Table of volume per atom, formation energy and density for crystals of three elements

The table below contains 14 crystals of three elements, together with their volume per atom, formation energy and density as calculated in VASP with r2SCAN+D3(BJ).

```
crystal           volume per atom (Å³)  formation energy (eV/atom)  density (g/cm³)
BiSCl (Pnma)                      25.7                      -0.841             5.94
As2TeS2 (I4_1md)                  27.6                      -0.014             4.11
ReSeS (P-6m2)                     19.3                      -0.258             8.54
HfWSe4 (Cm)                       22.4                      -0.881             8.40
BaMg2Bi2 (P-3m1)                  33.7                      -0.772             5.95
Ga3InSe4 (Cm)                     25.8                      -0.657             5.16
ZnIn2S4 (R3m)                     22.7                      -0.814             4.43
Ge3Se2S4 (P-1)                    20.7                      -0.288             4.48
ReWS4 (P-6m2)                     18.0                      -0.677             7.67
Bi8TeSe3 (P3m1)                   31.8                      -0.158             8.87
MgGeN2 (Pna2_1)                   11.7                      -0.821             4.43
Ga2TeS2 (I4_1md)                  25.3                      -0.729             4.35
MoPI (P6_3mc)                     20.8                      -0.087             6.76
Si2Te3S (Cm)                      33.0                      -0.212             3.95
```

The volume per atom and the formation energy show no clear relation in this table. The formation energy is highest for As2TeS2, at -0.014 eV/atom, and lowest for HfWSe4, at -0.881 eV/atom.